### Calculated band gaps of crystals that contain copper

The band gaps below were calculated for 11 crystals that contain copper with PBE0, using VASP. The structures used here were relaxed with PBEsol in advance. The column of mean atomic mass follows directly from each formula.

| crystal | structure | band gap (eV) | mean atomic mass (u) |
|---|---|---|---|
| Cs2InCuCl6 | P-3m1 | 3.718 | 65.7 |
| NaCuO | I4/mmm | 3.362 | 34.2 |
| Cu3AgI4 | P-43m | 3.248 | 100.8 |
| TaCu3Se4 | P-43m | 3.215 | 85.9 |
| Cu4IBr3 | P-43m | 3.022 | 77.6 |
| ScInCu2O4 | P-3m1 | 2.916 | 43.9 |
| Rb6CuAuO2 | P-6m2 | 2.682 | 80.5 |
| ScCuS2 | P3m1 | 2.497 | 43.2 |
| InCuO2 | R-3m | 2.469 | 52.6 |
| GaCuW2O8 | P2 | 2.084 | 52.4 |
| Tl3Cu5O4 | C2 | 2.000 | 82.9 |

In this table, mean atomic mass and band gap show no clear relation. Of all entries, Cs2InCuCl6 has the largest band gap (3.718 eV) and Tl3Cu5O4 the smallest (2.000 eV). Averaged over the 6 crystals that contain oxygen, the band gap is 2.586 eV. Over the remaining crystals it is 3.140 eV.